# Survey of density of states near the Fermi level and volume per atom across crystals of space group R3

The table below lists the density of states near the Fermi level and volume per atom of 9 crystals of space group R3, calculated with PBEsol in VASP. The column for mean atomic mass is derived from the chemical formulae rather than from the calculations.

| crystal | DOS within 0.2 eV of the Fermi level (states/eV per atom) | volume per atom (Å³) | mean atomic mass (u) |
|---|---|---|---|
| Ni3IrSi4 | 0.3 | 11.7 | 60.08 |
| InAu4Ge | 0.3 | 18.5 | 162.55 |
| TaCr2AlSe6 | 0.4 | 19.6 | 78.58 |
| GaAu4Pb | 0.4 | 19.5 | 177.47 |
| FeNi3Si4 | 0.4 | 10.9 | 43.03 |
| Sc2TiInO6 | 0.4 | 11.6 | 34.86 |
| Li2IrOsO6 | 0.4 | 9.7 | 49.23 |
| MnCo3Ge3Pb | 0.7 | 13.7 | 82.10 |
| Mn3Co3Pd | 1.4 | 10.8 | 64.00 |

For most pairs of crystals in the table, the one with the higher mean atomic mass also has the larger volume per atom. One departure from the trend concerns InAu4Ge and TaCr2AlSe6. With 162.55 u against 78.58 u, InAu4Ge has the higher mean atomic mass, but its volume per atom (18.5 Å³) is smaller than that of TaCr2AlSe6 (19.6 Å³). The comparison of Li2IrOsO6 with Sc2TiInO6 gives a further exception. With 49.23 u, the mean atomic mass of Li2IrOsO6 is higher than the 34.86 u of Sc2TiInO6, whereas the volume per atom of Li2IrOsO6, at 9.7 Å³, is smaller than that of Sc2TiInO6, at 11.6 Å³. Among the crystals in the table, TaCr2AlSe6 has the largest volume per atom, at 19.6 Å³, and Li2IrOsO6 has the smallest volume per atom, at 9.7 Å³. These calculations do not indicate whether each crystal can be produced. Some of the crystals considered exist only on paper.